**Maximum gap near the Fermi level, defect formation energy and maximum shift of a host atom of point defects in crystals that contain boron**

For 14 point defects in crystals that contain boron, the maximum gap near the Fermi level, defect formation energy and maximum shift of a host atom were calculated with PBE in the unnamed code, and the results are collected below.

```
crystal      crystal structure                                                                      defect  max. gap near the Fermi level (eV)  defect formation energy (eV)  max. shift of a host atom (Å)
GaB5As6                     Cm                            Ga-on-B antisite (site 4 of 5), cell of 36 atoms                                 0.4                          0.47                            0.3
Al3BN4                  Cmc2_1                                           Al interstitial, cell of 33 atoms                                 1.3                          5.74                            0.9
AlGaBAs3                  P3m1                                         Al-on-Ga antisite, cell of 24 atoms                                 0.2                         −0.25                            0.0
BP                       I-4m2  P-on-B antisite, +1.5% biaxial strain in the (001) plane, cell of 32 atoms                                 0.5                          4.20                            0.2
BSb                zinc blende                                           Cu interstitial, cell of 33 atoms                                 0.7                          2.76                            0.1
GaBO3                     R-3c                                          B-on-Ga antisite, cell of 40 atoms                                 3.4                          1.30                            0.2
RbBe2BO3F2                 R32                                                 B vacancy, cell of 35 atoms                                 4.6                         11.44                            0.1
GaIn2B3P3N3               P31m                                            B interstitial, cell of 37 atoms                                 0.2                          3.11                            0.7
In5BN6                      Cm                                           In interstitial, cell of 37 atoms                                 0.2                          3.66                            2.2
BN                    wurtzite                                                 N vacancy, cell of 47 atoms                                 3.6                          7.66                            0.1
B3BiO6                      C2                                   O vacancy (site 1 of 3), cell of 29 atoms                                 2.9                          5.87                            0.4
InBO3                     R-3c                                                In vacancy, cell of 39 atoms                                 2.7                          8.96                            0.2
BPO4                       I-4                                                 B vacancy, cell of 47 atoms                                 6.1                         11.21                            0.2
Ca3BAsO3              P6_3/mmc                                  Ca vacancy (6-fold site), cell of 47 atoms                                 2.2                          5.18                            0.2
```

The maximum gap near the Fermi level and the defect formation energy largely go together: a larger maximum gap near the Fermi level usually comes with a higher defect formation energy. One exception is the B-on-Ga antisite in GaBO3, which has a larger maximum gap near the Fermi level than the Al interstitial in Al3BN4 (3.4 eV against 1.3 eV) but a lower defect formation energy (1.30 eV against 5.74 eV). Among the crystals, 6 contain oxygen. Their maximum gap near the Fermi level averages 3.6 eV, while that of the others averages 0.9 eV.